Summary of band gap, volume per atom and shear modulus across crystals that contain cadmium

Calculated band gap, volume per atom and shear modulus for 16 crystals that contain cadmium are tabulated here. Method: PBEsol, program: VASP. Mean atomic mass comes from the formula alone, not from the calculations.

| crystal | structure | mean atomic mass (u) | band gap (eV) | volume per atom (Å³) | shear modulus (GPa) |
|---|---|---|---|---|---|
| MgCdSe2 | Pmc2_1 | 74 | 1.5 | 27.2 | 15 |
| Cd3PbTe4 | P-43m | 132 | 0.4 | 37.2 | 5 |
| Zn2CdTe3 | P3m1 | 104 | 0.8 | 30.0 | 19 |
| NaCdF3 | cubic perovskite | 38 | 2.5 | 16.7 | 19 |
| MgCdSe2 | I-42d | 74 | 1.5 | 27.1 | 15 |
| MgZnCd2S4 | R3m | 55 | 1.5 | 22.8 | 20 |
| CdAu | Pmma | 155 | 0.0 | 18.2 | 22 |
| CdTe | NiAs type | 120 | 0.0 | 27.4 | 11 |
| Mg3Cd | P6_3/mmc | 46 | 0.0 | 21.1 | 25 |
| CdS | wurtzite | 72 | 1.1 | 24.8 | 17 |
| HfCdAs2O8 | I-4m2 | 47 | 2.8 | 12.2 | 61 |
| AlCdAgHgTe4 | I-4 | 120 | 0.5 | 32.1 | 16 |
| CdPd | P4/mmm | 109 | 0.0 | 16.6 | 46 |
| Mg2Cd4Te5Se | Pmm2 | 101 | 1.0 | 32.9 | 13 |
| Zn3CdSe2S2 | R3m | 66 | 1.2 | 22.2 | 26 |
| Ca3La3CdPb | R-3m | 107 | 0.0 | 31.3 | 19 |

Where the volume per atom is larger, the shear modulus is lower in most cases. Not every pair follows this. For Ca3La3CdPb the volume per atom is 31.3 Å³, for MgCdSe2 (I-42d) it is 27.1 Å³, yet the shear modulus of Ca3La3CdPb, at 19 GPa, is higher than the 15 GPa of MgCdSe2 (I-42d). The shear modulus spans 5 GPa (Cd3PbTe4) to 61 GPa (HfCdAs2O8). A similar volume per atom does not ensure a similar shear modulus: NaCdF3 and CdPd have 16.7 Å³ and 16.6 Å³, yet 19 GPa and 46 GPa.